Point defects in crystals that contain antimony: outward shift of the neighbours and defect formation energy

The table below lists the outward shift of the neighbours and defect formation energy of 14 point defects in crystals that contain antimony, calculated with PET-OMAD-S+D3(BJ) in UPET 0.3.1.

| crystal | crystal structure | defect | mean outward shift of neighbours (Å) | defect formation energy (eV) |
|---|---|---|---|---|
| InAlSb2 | I-42d | In vacancy, cell of 31 atoms | -0.51 | 2.3 |
| Sb2Se3 | R-3m | Sb-on-Se antisite (6-fold site), cell of 35 atoms | 0.02 | 0.6 |
| In3SbP2 | I-4m2 | Sb-on-P antisite, cell of 30 atoms | 0.21 | 0.4 |
| BiSb3Te5Se | Cm | Sb-on-Te antisite (site 2 of 5), cell of 30 atoms | -0.10 | 0.4 |
| SnBiSbTe4 | – | Bi-on-Sb antisite, sheet, cell of 28 atoms | 0.05 | -0.3 |
| NaSbTeSe | Pmn2_1 | Na vacancy, cell of 31 atoms | -0.02 | 2.8 |
| Sb2Te2Se | R-3m | Sb vacancy, +2% biaxial strain in the (0001) plane, cell of 34 atoms | -0.05 | 1.4 |
| InSbTe2Se | – | Te-on-Se antisite, sheet, cell of 35 atoms | 0.10 | 0.4 |
| AlGaInSb3 | P3m1 | In vacancy, cell of 23 atoms | -0.55 | 1.8 |
| Al3Ga2Sb5 | R3m | Ga-on-Al antisite (site 1 of 3), cell of 30 atoms | -0.01 | -0.1 |
| GaSb | wurtzite | Ga vacancy, cell of 35 atoms | -0.44 | 1.7 |
| Sb4Te3Se3 | Cm | Sb vacancy (site 3 of 4), cell of 29 atoms | -0.11 | 1.2 |
| Al4SbP3 | Cm | Al vacancy (site 4 of 4), cell of 31 atoms | -0.21 | 4.2 |
| GaIn3Sb4 | Amm2 | Sb vacancy (next to 2 Ga and 2 In), cell of 31 atoms | -0.11 | 2.5 |

Among these crystals, the largest outward shift of the neighbours belongs to the Sb-on-P antisite in In3SbP2, at 0.21 Å, and the smallest to the In vacancy in AlGaInSb3, at -0.55 Å. In general, a larger outward shift of the neighbours goes with a lower defect formation energy in this table, though not in every case.

Compared with the Ga vacancy in GaSb, the Na vacancy in NaSbTeSe has the larger outward shift of the neighbours (-0.02 Å against -0.44 Å), but its defect formation energy, 2.8 eV, is higher than the 1.7 eV of the Ga vacancy in GaSb. A further exception is found for the Al vacancy in Al4SbP3 and the In vacancy in AlGaInSb3: the Al vacancy in Al4SbP3 has the larger outward shift of the neighbours (-0.21 Å against -0.55 Å), yet its defect formation energy is higher, at 4.2 eV compared with 1.8 eV for the In vacancy in AlGaInSb3. For these neutral defects, the energies assume that atoms are exchanged with the pure elements.